The values in this table are calculated ionisation energy, electron affinity and minimum direct gap for 6 films with (11-20) faces, obtained with PBE as implemented in GPAW with local orbitals. Structures used here come from an earlier relaxation with r2SCAN.

| crystal | crystal structure | film | ionisation energy (eV) | electron affinity (eV) | minimum direct gap (eV) |
|---|---|---|---|---|---|
| Ba2PCl(11-20) | R-3m | 9.2 Å | 2.99 | 1.786 | 1.2 |
| Si3Ge(11-20) | R3m | 3.9 Å, H-capped | 4.97 | 2.736 | 2.2 |
| SrGaSiH(11-20) | P3m1 | 8.4 Å | 3.91 | 3.362 | 0.7 |
| CaCd2P2(11-20) | P-3m1 | 4.3 Å | 4.69 | 3.494 | 1.2 |
| ZnCd2TeSe2(11-20) | P3m1 | 6.6 Å | 5.48 | 3.901 | 1.6 |
| MgGeN2(11-20) | R3m | 6.4 Å | 5.07 | 4.071 | 1.0 |

The electron affinity and the ionisation energy tend to rise together: a larger electron affinity usually goes with a higher ionisation energy. SrGaSiH(11-20) and Si3Ge(11-20) go against this tendency. The electron affinity of SrGaSiH(11-20) is larger (3.362 eV against 2.736 eV), yet its ionisation energy is lower: 3.91 eV against 4.97 eV. At 4.071 eV, the electron affinity of MgGeN2(11-20) is the largest in the table. The smallest is that of Ba2PCl(11-20), at 1.786 eV.